Calculated values of band gap, density of states near the Fermi level and mean nearest-neighbour distance are given below for 9 films with (11-20) faces. All were obtained with r2SCAN in the unnamed code.

```
crystal             crystal structure    film  band gap (eV)  DOS within 0.2 eV of the Fermi level (states/eV per atom)  mean nearest-neighbour distance (Å)
NaMoO2(11-20)                    R-3m   4.2 Å            0.0                                                      0.515                               2.1066
Ta2BP(11-20)                     R-3m   6.7 Å            0.0                                                      0.469                               2.2664
SrPdP(11-20)                 P6_3/mmc   6.1 Å            0.0                                                      0.866                               2.5921
ZrTiN2(11-20)                    R-3m   6.3 Å            0.0                                                      0.496                               2.0534
Ti2CoNi2Si4(11-20)               P3m1   3.8 Å            0.0                                                      0.683                               2.2621
W2SiC(11-20)                    P-6m2  10.4 Å            0.0                                                      0.407                               2.2226
TiB2(11-20)                    P6/mmm   7.5 Å            0.0                                                      0.407                               1.9260
NbS(11-20)                  NiAs type   8.1 Å            0.0                                                      0.770                               2.4370
Si3C(11-20)                       R3m   4.9 Å            0.0                                                      0.376                               1.9724
```

The mean nearest-neighbour distance and the density of states near the Fermi level tend to rise together, with a larger mean nearest-neighbour distance usually accompanied by a higher density of states near the Fermi level. The tendency does not hold for Ta2BP(11-20) compared with NaMoO2(11-20). With mean nearest-neighbour distance values of 2.2664 Å and 2.1066 Å, their densities of states near the Fermi level are 0.469 states/eV per atom and 0.515 states/eV per atom, so the density of states near the Fermi level of Ta2BP(11-20) is lower. The tendency is also broken by W2SiC(11-20) and ZrTiN2(11-20): the mean nearest-neighbour distance is larger for W2SiC(11-20) (2.2226 Å) than for ZrTiN2(11-20) (2.0534 Å), yet the density of states near the Fermi level of W2SiC(11-20), 0.407 states/eV per atom, is lower than the 0.496 states/eV per atom found for ZrTiN2(11-20). A similar mean nearest-neighbour distance does not imply a similar density of states near the Fermi level: Ta2BP(11-20) and Ti2CoNi2Si4(11-20), with 2.2664 Å and 2.2621 Å, have a density of states near the Fermi level of 0.469 states/eV per atom and 0.683 states/eV per atom, respectively. The largest mean nearest-neighbour distance in the table is found for SrPdP(11-20) (2.5921 Å), the smallest for TiB2(11-20) (1.9260 Å).